The values below are calculated, not measured. They give the mean nearest-neighbour distance and density of 12 crystals that contain oxygen, from PBE runs in CP2K.

| crystal | structure | mean nearest-neighbour distance (Å) | density (g/cm³) |
|---|---|---|---|
| NaWO2 | R-3m | 2.193 | 9.39 |
| TaAlPb2O6 | Pmm2 | 2.109 | 9.50 |
| TiIr2WO8 | Immm | 1.962 | 9.35 |
| ZrTeO | half-Heusler | 2.774 | 5.93 |
| Ba3SiO | Pm-3m | 2.942 | 4.72 |
| Ca2Ir2SO5 | Cm | 2.137 | 7.49 |
| Sr4TaRhO8 | C2/m | 2.145 | 6.18 |
| NiAu2O4 | I4_1/a | 1.935 | 9.96 |
| HfWO5 | Pmma | 1.914 | 8.28 |
| SiGe3O8 | Cmmm | 1.853 | 5.49 |
| ScFe2BiO6 | R3 | 2.021 | 6.38 |
| SnSiO4 | I4_1/amd | 1.730 | 5.20 |

Ba3SiO has the largest mean nearest-neighbour distance in the table, 2.942 Å. SnSiO4 has the smallest, 1.730 Å. We see no clear link between the mean nearest-neighbour distance and the density in these data. TaAlPb2O6 and Sr4TaRhO8 are close in mean nearest-neighbour distance, with 2.109 Å and 2.145 Å. In density they are far apart, at 9.50 g/cm³ and 6.18 g/cm³.